Computed density of states near the Fermi level, formation energy and volume per atom for crystals that contain tantalum

For this table we took 7 crystals that contain tantalum and ran PBE calculations in VASP to get their density of states near the Fermi level, formation energy and volume per atom. Unlike the other columns, the mean atomic mass needed no calculation, since the formula fixed it.

\begin{tabular}{lrrrrr}
\hline
crystal & structure & DOS within 0.2 eV of the Fermi level (states/eV per atom) & formation energy (eV/atom) & mean atomic mass (u) & volume per atom (Å³) \\
\hline
Ta2WMoP4 & Pm & 0.47 & -0.65 & 95.70 & 15.46 \\
TiTa & WC type & 1.54 & 0.15 & 114.41 & 18.02 \\
Ta2Nb2VC5 & Imm2 & 0.41 & -0.58 & 65.87 & 10.86 \\
TaWCN & Cm & 0.10 & -0.59 & 97.70 & 10.79 \\
TaV2MoO6 & R3 & 0.45 & -2.12 & 47.48 & 10.62 \\
BaTaInSi2 & Cmmm & 0.71 & -0.03 & 97.85 & 23.53 \\
TiTaSi2 & Pmm2 & 0.57 & -0.38 & 71.25 & 15.32 \\
\hline
\end{tabular}

For density of states near the Fermi level, the range ran from 0.10 states/eV per atom for TaWCN up to 1.54 states/eV per atom for TiTa. On the whole, density of states near the Fermi level and volume per atom moved together here. Where the density of states near the Fermi level was higher, the volume per atom was mostly larger. An exception we marked was TiTa. Its density of states near the Fermi level of 1.54 states/eV per atom was higher than the 0.71 states/eV per atom of BaTaInSi2, but its volume per atom of 18.02 Å³ came out smaller than the 23.53 Å³ of BaTaInSi2.